We calculated the work function and density of states near the Fermi level of 14 films that contain tellurium with LDA, using SIESTA, and list them in the following table. The structures had been relaxed with PBEsol before these calculations.

\begin{tabular}{lrrrr}
\hline
crystal & crystal structure & film & work function (eV) & DOS within 0.2 eV of the Fermi level (states/eV per atom) \\
\hline
K2Sn2TeC(11-20) & P3m1 & 5.7 Å & 1.89 & 0.2 \\
Nb5Te4(001) & I4/m & 3.6 Å & 4.06 & 0.8 \\
Fe2Pd3Te5(11-20) & – & 10 Å, Fe at the surface & 4.62 & 0.8 \\
CrTe(10-10) & NiAs type & 3.5 Å & 4.70 & 0.4 \\
AgIrTe4(010) & P2\_1/c & 13.2 Å & 4.74 & 0.3 \\
NiTe(10-10) & NiAs type & 10.3 Å & 4.80 & 0.6 \\
PdTe(11-20) & – & 10 Å, Pd at the surface & 4.81 & 0.6 \\
FeTe2(010) & – & 9 Å, Te at the surface & 4.83 & 1.0 \\
Ag2SnTe3(100) & Imm2 & 6.8 Å & 5.02 & 0.4 \\
Fe3Te4Se2(010) & – & 9 Å, Se at the surface & 5.05 & 0.9 \\
PdPtTe2(11-20) & R3m & 6.0 Å & 5.09 & 0.5 \\
NiTeSe(11-20) & P3m1 & 5.5 Å & 5.13 & 0.7 \\
TiZnTe4(100) & P2/m & 17.7 Å & 5.25 & 0.5 \\
Pd3PtTe2Se2(10-10) & – & 7 Å, Se at the surface & 5.43 & 0.7 \\
\hline
\end{tabular}

Pd3PtTe2Se2(10-10) has the largest work function (5.43 eV) and K2Sn2TeC(11-20) the smallest work function (1.89 eV). The values of work function scatter without a clear dependence on density of states near the Fermi level.